# Calculated minimum direct gap and mean nearest-neighbour distance for sheets that contain tungsten

Calculations with PBE in Quantum ESPRESSO 7.5 gave the minimum direct gap and mean nearest-neighbour distance of 7 sheets that contain tungsten shown in the table.

| crystal | minimum direct gap (eV) | mean nearest-neighbour distance (Å) |
|---|---|---|
| WTeS | 1.55 | 2.541 |
| WPBr | 0.37 | 2.522 |
| W2Se3S | 1.60 | 2.483 |
| W3Se2S4 | 1.74 | 2.446 |
| NbReWS6 | 1.38 | 2.412 |
| WO2 | 1.90 | 2.050 |
| Hg2WO4 | 2.67 | 1.929 |

Among the crystals listed, minimum direct gap is largest for Hg2WO4 and smallest for WPBr, with 2.67 eV and 0.37 eV respectively. The data show a general tendency for minimum direct gap to fall as mean nearest-neighbour distance rises.

W2Se3S departs from the tendency relative to NbReWS6: mean nearest-neighbour distance 2.483 Å against 2.412 Å, minimum direct gap 1.60 eV against 1.38 eV. Its minimum direct gap is thus larger although its mean nearest-neighbour distance is larger. WTeS and WPBr have nearly the same mean nearest-neighbour distance (2.541 Å and 2.522 Å) but clearly different minimum direct gap (1.55 eV and 0.37 eV).